### Calculated values of volume per atom, density and density of states near the Fermi level across crystals that contain magnesium

We compute the volume per atom, density and density of states near the Fermi level of 7 crystals that contain magnesium with AM05, using Quantum ESPRESSO 7.5, and collect the results in the table below. The mean atomic mass column reflects the composition only and is not a result of the calculations.

\begin{tabular}{lrrrr}
\hline
crystal & volume per atom (Å³) & density (g/cm³) & DOS within 0.2 eV of the Fermi level (states/eV per atom) & mean atomic mass (u) \\
\hline
Mg3Al (Cu3Au type) & 20.785 & 2.00 & 0.41 & 25.0 \\
Mg3In (Cu3Au type) & 22.340 & 3.49 & 0.39 & 46.9 \\
YMg (CsCl type) & 26.863 & 3.50 & 1.25 & 56.6 \\
LaMg2 (cubic Laves) & 27.525 & 3.77 & 0.94 & 62.5 \\
LaMg (CsCl type) & 30.179 & 4.49 & 0.99 & 81.6 \\
MgTl (CsCl type) & 23.782 & 7.98 & 0.38 & 114.3 \\
MgHf3N4 (Pm-3m) & 11.112 & 11.50 & 0.15 & 77.0 \\
\hline
\end{tabular}

A larger volume per atom mostly goes with a higher density of states near the Fermi level in this set. The trend does not hold for MgTl and Mg3Al. Although the volume per atom of MgTl is larger (23.782 Å³ against 20.785 Å³), its density of states near the Fermi level is lower (0.38 states/eV per atom against 0.41 states/eV per atom).